We calculated the minimum direct gaps of 10 crystals of two elements with HSE03 in VASP. The table gives the values. Structural relaxation had been carried out earlier with PBEsol, and the relaxed structures were used as given. No calculation was needed for the mean atomic mass, which followed from the formula.

```
crystal     structure  mean atomic mass (u)  minimum direct gap (eV)
RuSe2            Pa-3                  86.3                     1.05
B2Te5            I4/m                  94.2                     1.27
Mg2Ge    antifluorite                  40.4                     1.63
Sb2Se5           Fdd2                  91.2                     1.84
In2O3            R-3c                  55.5                     2.55
BaS         rock salt                  84.7                     2.98
SiSe2           I-42d                  62.0                     3.08
MnF2           rutile                  31.0                     4.63
Al2O3            R-3c                  20.4                     7.67
CO2            P3_221                  14.7                     8.33
```

In this set, the minimum direct gap was largest for CO2, with 8.33 eV, and smallest for RuSe2, with 1.05 eV. A larger minimum direct gap tended to go with a lower mean atomic mass in this set. The tendency did not hold for BaS and Mg2Ge. Although the minimum direct gap of BaS was larger (2.98 eV, compared with 1.63 eV), its mean atomic mass came out higher (84.7 u, compared with 40.4 u).